Calculations with r2SCAN in VASP give the ionisation energy and minimum direct gap of the 9 sheets that contain antimony shown in the table. Structural relaxation was carried out separately, with PBE+D3(BJ), prior to these calculations.

```
crystal                       form  ionisation energy (eV)  minimum direct gap (eV)
Sb2S3                     3 layers                     5.6                    0.521
Bi2Sb4Te6Se3              2 layers                     5.0                    0.640
SbBr3                     2 layers                     6.8                    2.683
Sb2Te3        parallel, Te over Te                     4.8                    0.775
BiSbS3                single layer                     6.1                    1.510
Sb2Se3                    2 layers                     5.1                    1.108
BiSb3Te6                  2 layers                     4.8                    0.574
BiSb3Te2Se4           single layer                     5.7                    1.313
Sb4Te5Se                  2 layers                     4.8                    0.520
```

Of the crystals in the table, 5 contain tellurium. Their mean ionisation energy is 5.0 eV, against 5.9 eV for the others. Crystals with a larger minimum direct gap tend to have a higher ionisation energy as well. An exception: Sb2Te3 has a larger minimum direct gap than Sb2S3 (0.775 eV and 0.521 eV), but the ionisation energy of Sb2Te3, 4.8 eV, is lower than that of Sb2S3, 5.6 eV.